# Crystals of three elements compared by Young's modulus and volume per atom

Using PBEsol in Quantum ESPRESSO, Young's modulus and volume per atom were calculated for 13 crystals of three elements, and the table gives the results.

| crystal | Young's modulus (GPa) | volume per atom (Å³) |
|---|---|---|
| CdHg3Se4 (P-43m) | 39 | 28.8 |
| MgCdSe2 (I-42d) | 41 | 27.1 |
| NaLiSe (half-Heusler) | 33 | 22.1 |
| Ca3GeO (Pm-3m) | 125 | 20.4 |
| CaMgS2 (P4/mmm) | 112 | 20.1 |
| Sc3TlC (Pm-3m) | 208 | 18.2 |
| Mg3ZnS4 (Pm-3m) | 132 | 17.0 |
| YPt3B (R-3m) | 122 | 15.7 |
| Mn2SeO (P-4m2) | 70 | 15.7 |
| Sr3MgO4 (Pm-3m) | 161 | 15.4 |
| Zr3MoN4 (P-6m2) | 308 | 11.2 |
| TiVN (P4/nmm) | 347 | 10.8 |
| MgAl2O4 (Imma) | 296 | 9.4 |

At the top of the range, TiVN reaches a Young's modulus of 347 GPa. At the bottom stands NaLiSe with 33 GPa. In most cases, the Young's modulus is lower where the volume per atom is larger. Compare Ca3GeO with Mn2SeO: Ca3GeO has the larger volume per atom, 20.4 Å³ against 15.7 Å³, and still its Young's modulus (125 GPa) is higher than that of Mn2SeO (70 GPa). For the 4 crystals that contain selenium, the mean Young's modulus comes to 46 GPa. The other crystals give a mean of 201 GPa.